### Mean nearest-neighbour distance and density of crystals of space group Immm that contain sulfur

The following table collects calculated mean nearest-neighbour distance and density for 9 crystals of space group Immm that contain sulfur. We obtain them with PBEsol in VASP. The calculations do not produce the mean atomic mass. It follows from the formula.

\begin{tabular}{lrrr}
\hline
crystal & mean nearest-neighbour distance (Å) & density (g/cm³) & mean atomic mass (u) \\
\hline
Rb2PtS2 & 2.7558 & 5.57 & 86 \\
Cd3Se2S & 2.7486 & 6.78 & 88 \\
Y3Se2S & 2.7484 & 5.70 & 76 \\
Mg3Te2S & 2.7448 & 4.35 & 60 \\
Sr2PdS3 & 2.5399 & 4.52 & 63 \\
Sr2CuS3 & 2.5023 & 4.06 & 56 \\
V3GeS8 & 2.2752 & 3.76 & 40 \\
Hf2SN2 & 2.2130 & 8.55 & 83 \\
Sr2CuSO2 & 2.1688 & 4.77 & 50 \\
\hline
\end{tabular}

Of all entries, Rb2PtS2 has the largest mean nearest-neighbour distance, at 2.7558 Å, and Sr2CuSO2 the smallest mean nearest-neighbour distance, at 2.1688 Å. The mean atomic mass and the mean nearest-neighbour distance tend to rise together: a higher mean atomic mass usually comes with a larger mean nearest-neighbour distance. The tendency does not hold for Hf2SN2 and Mg3Te2S. Although Hf2SN2 has a higher mean atomic mass (83 u against 60 u), its mean nearest-neighbour distance is smaller than that of Mg3Te2S (2.2130 Å against 2.7448 Å).